Here are 6 crystals of space group I-4, and for each one we've got the elastic constant C11 and estimated Vickers hardness, computed with SevenNet-l3i5+D3(BJ) using SevenNet 0.13.0.

| crystal | C11 (GPa) | estimated Vickers hardness (GPa) |
|---|---|---|
| GaIn4Sb5 | 57 | 2 |
| GaIn4P5 | 103 | 5 |
| Al4GaAs4P | 112 | 5 |
| Al4GaAsP4 | 134 | 6 |
| Al4GaP5 | 138 | 6 |
| GaIn4N5 | 197 | 8 |

There's a general trend here: the higher the elastic constant C11, the higher the estimated Vickers hardness, more or less. The highest elastic constant C11 in the table belongs to GaIn4N5, at 197 GPa, and the lowest to GaIn4Sb5, at 57 GPa.